Crystals that contain oxygen: mean nearest-neighbour distance, density and minimum direct gap

The table holds calculated mean nearest-neighbour distance, density and minimum direct gap. It covers 12 crystals that contain oxygen. The calculations used PBE in GPAW.

<table>
<tr><th>crystal</th><th>structure</th><th>mean nearest-neighbour distance (Å)</th><th>density (g/cm³)</th><th>minimum direct gap (eV)</th></tr>
<tr><td>ZrTiO4</td><td>P2_12_12</td><td>1.964</td><td>4.858</td><td>2.69</td></tr>
<tr><td>ZrSiGe2O8</td><td>Cmmm</td><td>1.886</td><td>5.356</td><td>1.94</td></tr>
<tr><td>MgTi2ZnO6</td><td>R3</td><td>1.917</td><td>4.411</td><td>3.29</td></tr>
<tr><td>GePb2O6</td><td>C222</td><td>1.906</td><td>4.741</td><td>0.76</td></tr>
<tr><td>HfTiO4</td><td>F-43m</td><td>1.845</td><td>2.896</td><td>3.99</td></tr>
<tr><td>TaSbO4</td><td>Cmmm</td><td>2.047</td><td>7.323</td><td>1.03</td></tr>
<tr><td>BaSrTi2O6</td><td>I4mm</td><td>2.083</td><td>5.376</td><td>1.85</td></tr>
<tr><td>TiO2</td><td>Pbcn</td><td>1.882</td><td>4.208</td><td>2.65</td></tr>
<tr><td>LuGaO3</td><td>P6_3/mmc</td><td>2.126</td><td>7.300</td><td>0.91</td></tr>
<tr><td>GaInO3</td><td>P6_3/mmc</td><td>2.027</td><td>6.373</td><td>1.44</td></tr>
<tr><td>SrSnBi2O6</td><td>R32</td><td>2.142</td><td>6.931</td><td>0.73</td></tr>
<tr><td>RbHO</td><td>P2_1/m</td><td>1.581</td><td>3.088</td><td>3.03</td></tr>
</table>

The highest density belongs to TaSbO4, at 7.323 g/cm³. The lowest density belongs to HfTiO4, at 2.896 g/cm³. There is a positive tendency. Where the mean nearest-neighbour distance is larger, the density is mostly higher too.

Not every pair fits. For MgTi2ZnO6 the mean nearest-neighbour distance is 1.917 Å and the density is 4.411 g/cm³. For ZrSiGe2O8 they are 1.886 Å and 5.356 g/cm³. The density of MgTi2ZnO6 is lower, although its mean nearest-neighbour distance is larger. SrSnBi2O6 and TaSbO4 form a further exception. With 2.142 Å, SrSnBi2O6 has a larger mean nearest-neighbour distance than TaSbO4 with 2.047 Å. But the density of SrSnBi2O6 is lower: 6.931 g/cm³ for SrSnBi2O6, 7.323 g/cm³ for TaSbO4.